## Volume per atom and isotopically pure lattice thermal conductivity at 300 K for crystals that contain sodium

The table lists volume per atom and isotopically pure lattice thermal conductivity at 300 K for 8 crystals that contain sodium, calculated with PBEsol in VASP.

<table>
<tr><th>crystal</th><th>structure</th><th>volume per atom (Å³)</th><th>lattice thermal conductivity at 300 K, single isotopes (W/(m K))</th></tr>
<tr><td>KNa2As</td><td>Heusler</td><td>24.60</td><td>1</td></tr>
<tr><td>Na4SeS</td><td>Pmmn</td><td>24.25</td><td>3</td></tr>
<tr><td>NaBr</td><td>rock salt</td><td>25.87</td><td>3</td></tr>
<tr><td>NaLi2LaSb2</td><td>P-3m1</td><td>23.84</td><td>4</td></tr>
<tr><td>NaBeAs</td><td>P6_3/mmc</td><td>18.51</td><td>10</td></tr>
<tr><td>NaCuO2</td><td>C2/m</td><td>11.57</td><td>16</td></tr>
<tr><td>NaSbN2</td><td>R-3m</td><td>12.57</td><td>20</td></tr>
<tr><td>NaCoO2</td><td>R-3m</td><td>9.27</td><td>35</td></tr>
</table>

Of all crystals here, NaCoO2 has the highest isotopically pure lattice thermal conductivity at 300 K and KNa2As the lowest. A smaller volume per atom is mostly found in crystals whose isotopically pure lattice thermal conductivity at 300 K is higher. Compare NaBr and KNa2As: the isotopically pure lattice thermal conductivity at 300 K is higher for NaBr (3 W/(m K), against 1 W/(m K)), but the volume per atom is larger (25.87 Å³, against 24.60 Å³).